Defect formation energy and outward shift of the neighbours of carbon vacancies

The defect formation energy and outward shift of the neighbours shown below for 16 carbon vacancies were calculated with SevenNet-0, with every run done in SevenNet.

```json
[
  {"crystal": "GeC7", "crystal structure": "P-43m", "defect": "C vacancy (next to 4 C), cell of 31 atoms", "defect formation energy (eV)": 2.737, "mean outward shift of neighbours (Å)": -0.07},
  {"crystal": "SrC2", "crystal structure": "C2/c", "defect": "C vacancy, cell of 23 atoms", "defect formation energy (eV)": 2.665, "mean outward shift of neighbours (Å)": -0.29},
  {"crystal": "Sc3AlC", "crystal structure": "Pm-3m", "defect": "C vacancy, cell of 39 atoms", "defect formation energy (eV)": 2.110, "mean outward shift of neighbours (Å)": -0.01},
  {"crystal": "Si4SnC5", "crystal structure": "R3m", "defect": "C vacancy (site 5 of 5), cell of 39 atoms", "defect formation energy (eV)": 2.105, "mean outward shift of neighbours (Å)": 0.31},
  {"crystal": "TaNbC", "crystal structure": "P2/m", "defect": "C vacancy (next to 4 Nb and 2 Ta), cell of 23 atoms", "defect formation energy (eV)": 1.699, "mean outward shift of neighbours (Å)": 0.00},
  {"crystal": "Si5GeC6", "crystal structure": "P3m1", "defect": "C vacancy (site 1 of 6), cell of 47 atoms", "defect formation energy (eV)": 1.102, "mean outward shift of neighbours (Å)": -0.01},
  {"crystal": "Ta4C3", "crystal structure": "R3m", "defect": "C vacancy (site 1 of 3), cell of 27 atoms", "defect formation energy (eV)": 1.049, "mean outward shift of neighbours (Å)": 0.01},
  {"crystal": "HfTa2Nb2C5", "crystal structure": "Cm", "defect": "C vacancy (site 5 of 5), cell of 29 atoms", "defect formation energy (eV)": 0.936, "mean outward shift of neighbours (Å)": 0.08},
  {"crystal": "ZrTa4C5", "crystal structure": "R-3m", "defect": "C vacancy (site 3 of 3), cell of 39 atoms", "defect formation energy (eV)": 0.747, "mean outward shift of neighbours (Å)": 0.03},
  {"crystal": "Ti3W3C5", "crystal structure": "Cm", "defect": "C vacancy (site 2 of 3), cell of 32 atoms", "defect formation energy (eV)": 0.677, "mean outward shift of neighbours (Å)": 0.05},
  {"crystal": "TaC", "crystal structure": "I4/mmm", "defect": "C vacancy, −1.6% biaxial strain in the (001) plane, cell of 31 atoms", "defect formation energy (eV)": 0.600, "mean outward shift of neighbours (Å)": 0.03},
  {"crystal": "Ta3Nb2C5", "crystal structure": "C2/m", "defect": "C vacancy (site 2 of 3), cell of 29 atoms", "defect formation energy (eV)": 0.563, "mean outward shift of neighbours (Å)": 0.07},
  {"crystal": "TaNbC2", "crystal structure": "R-3m", "defect": "C vacancy, cell of 27 atoms", "defect formation energy (eV)": 0.492, "mean outward shift of neighbours (Å)": 0.08},
  {"crystal": "SiC", "crystal structure": "NiAs type", "defect": "C vacancy, cell of 47 atoms", "defect formation energy (eV)": 0.220, "mean outward shift of neighbours (Å)": 0.18},
  {"crystal": "SiSnC2", "crystal structure": "P3m1", "defect": "C vacancy (site 1 of 6), cell of 35 atoms", "defect formation energy (eV)": -0.381, "mean outward shift of neighbours (Å)": 0.18},
  {"crystal": "Ga3InC3", "crystal structure": "P-6m2", "defect": "C vacancy (5-fold site), cell of 27 atoms", "defect formation energy (eV)": -0.606, "mean outward shift of neighbours (Å)": 0.11}
]
```

There is a general trend for the defect formation energy to fall as the outward shift of the neighbours rises, although it does not hold for every crystal. The rule does not hold for every pair. Although the C vacancy in Si4SnC5 has the larger outward shift of the neighbours (0.31 Å, compared with 0.03 Å for the C vacancy in TaC), its defect formation energy of 2.105 eV is higher than the 0.600 eV of the C vacancy in TaC.